LAMMPS 22 Jul 2025 was used with EAM to calculate the mean nearest-neighbour distance and density of 9 crystals that contain tantalum. The table gives the results. The column of mean atomic mass is not output of the calculations. It is taken from the formula.

| crystal | structure | mean atomic mass (u) | mean nearest-neighbour distance (Å) | density (g/cm³) |
|---|---|---|---|---|
| Ta8NiPt3 | P422 | 174.29 | 2.646 | 16.83 |
| TaWMo | I4mm | 153.58 | 2.767 | 15.52 |
| Ta4CoNi | P4/nmm | 140.24 | 2.535 | 13.86 |
| TaMo | P4/nmm | 138.45 | 2.780 | 13.81 |
| Ta7Fe6 | R-3m | 123.21 | 2.563 | 14.16 |
| TaWMo6 | Pm | 117.56 | 2.725 | 12.26 |
| TaCu6W | P-6m2 | 93.26 | 2.575 | 12.44 |
| TaNi3 | P6_3/mmc | 89.26 | 2.525 | 12.47 |
| TaAl2 | P6_222 | 78.30 | 2.779 | 7.46 |

In most pairs of crystals, the one with the higher mean atomic mass also has the higher density. TaWMo6 is an exception. Its mean atomic mass is higher than that of TaNi3, 117.56 u against 89.26 u. Yet its density is lower, 12.26 g/cm³ against 12.47 g/cm³. The density ranges from 7.46 g/cm³ for TaAl2 to 16.83 g/cm³ for Ta8NiPt3.